**Calculated formation energy and density of states near the Fermi level of crystals of space group I4mm**

These are calculated values, not measured ones: formation energy and density of states near the Fermi level for 8 crystals of space group I4mm, computed with PBEsol using GPAW 26.7.0. Unlike the other columns, the mean atomic mass comes from the formula, not from the calculations.

| crystal | formation energy (eV/atom) | DOS within 0.2 eV of the Fermi level (states/eV per atom) | mean atomic mass (u) |
|---|---|---|---|
| Zr2NbCN2 | −1.409 | 0.301 | 52.6 |
| AlWAs | −0.152 | 0.153 | 95.2 |
| Ti2NbCN2 | −1.405 | 0.312 | 38.1 |
| Hf2NbCN2 | −1.409 | 0.292 | 81.7 |
| Hf2VCN2 | −1.291 | 0.550 | 74.7 |
| AlCuPt | −0.563 | 0.359 | 95.2 |
| CoNiPt | −0.035 | 1.090 | 104.2 |
| BaFe2SbP | −0.562 | 0.716 | 80.4 |

There is a tendency for the mean atomic mass to be higher where the formation energy is higher. Hf2VCN2 and Hf2NbCN2 go against this: the formation energy of Hf2VCN2 is higher (−1.291 eV/atom against −1.409 eV/atom), yet its mean atomic mass is lower (74.7 u against 81.7 u).